**Table of volume per atom, density and band gap for crystals that contain tellurium**

For 8 crystals that contain tellurium, volume per atom, density and band gap were calculated with PBEsol+D3(BJ) in GPAW 26.7.0 and are tabulated below. Unlike the other columns, the mean atomic mass follows from the formula alone. As is usual for PBEsol+D3(BJ), the band gaps here are likely smaller than measured values.

```
crystal             volume per atom (Å³)  density (g/cm³)  band gap (eV)  mean atomic mass (u)
TeO2 (rutile)                       14.0            6.290          0.000                    53
Sr2TeS (P4/mmm)                     30.4            4.572          1.667                    84
BeCd3TeSe3 (P3m1)                   25.6            5.753          0.864                    89
ZnTe (zinc blende)                  26.8            5.977          1.444                    96
Mg2AlAuTe4 (I-42m)                  30.2            5.380          1.314                    98
SrTe (rock salt)                    34.5            5.185          1.451                   108
Sb2Te3 (R-3m)                       29.7            7.010          0.000                   125
HgTe (P6_422)                       29.4            9.273          0.000                   164
```

The highest density belongs to HgTe (9.273 g/cm³), the lowest to Sr2TeS (4.572 g/cm³). Broadly, a crystal with a larger band gap has a lower density. An exception: ZnTe has the larger band gap (1.444 eV against 0.864 eV for BeCd3TeSe3) but a higher density (5.977 g/cm³ against 5.753 g/cm³).